This entry collects effective hole mass and band gap for 6 crystals that contain sodium. The values come from WC calculations carried out in GPAW. Structural relaxation was carried out separately, with r2SCAN, before these values were calculated. The mean atomic mass given for each crystal follows from its formula alone.

```
crystal      structure  hole mass (mₑ)  band gap (eV)  mean atomic mass (u)
CsRb6Na5O12       Pmm2            4.23          1.443                  39.7
Cs5Rb6NaO12       Pmm2            3.96          1.367                  58.0
CsRb3Na2O6        Pmm2            5.00          0.925                  44.3
NaIn2AgSe4         I-4            0.27          0.582                  84.5
Na2Ti3Cl8          R3m            5.08          0.390                  36.4
Na2Hf3Cl8          R3m            1.75          0.311                  66.5
```

On the whole, the effective hole mass tends to be smaller where the mean atomic mass is higher. The tendency does not hold for CsRb3Na2O6 and CsRb6Na5O12. Although CsRb3Na2O6 has a higher mean atomic mass (44.3 u, against 39.7 u for CsRb6Na5O12), its effective hole mass of 5.00 mₑ is larger than the 4.23 mₑ of CsRb6Na5O12.

The 3 crystals that contain oxygen have a mean effective hole mass of 4.40 mₑ. For the remainder the mean is 2.37 mₑ. The effective hole mass is largest for Na2Ti3Cl8, at 5.08 mₑ, and smallest for NaIn2AgSe4, at 0.27 mₑ. The band gaps here come from WC, which usually underestimates them compared with measurement.